Point defects in crystals that contain aluminium: maximum gap near the Fermi level and change in volume per atom

Below are maximum gap near the Fermi level and change in volume per atom for 6 point defects in crystals that contain aluminium, as obtained from calculations with revTPSS in VASP 6.6.1.

| crystal | crystal structure | defect | max. gap near the Fermi level (eV) | change in volume (%) |
|---|---|---|---|---|
| AlAgO2 | P6_3/mmc | 25% As | 0.8 | 5.685 |
| Al5InSb6 | C222 | Hg-doped, cell of 24 atoms | 0.9 | 0.932 |
| Al5AsP4 | R3m | 6.67% Ge | 1.1 | 0.057 |
| AlBN2 | C222 | O-doped, +3% biaxial strain in the (110) plane, cell of 32 atoms | 2.3 | 0.627 |
| Al3Ga2As3P2 | Cm | 16.7% Si | 1.3 | −0.959 |
| Al3Ga3AsP5 | P1 | Pb-doped, cell of 36 atoms | 1.1 | 2.470 |

- Of all entries, O-doped AlBN2 shows the largest maximum gap near the Fermi level (2.3 eV) and AlAgO2 with 25% As the smallest (0.8 eV).
- Crystals with a larger maximum gap near the Fermi level tend to have a smaller change in volume per atom.
- The tendency does not hold for O-doped AlBN2 compared with Al5AsP4 with 6.67% Ge. With maximum gap near the Fermi level values of 2.3 eV and 1.1 eV, their changes in volume per atom are 0.627 % and 0.057 %, so the change in volume per atom of O-doped AlBN2 is larger.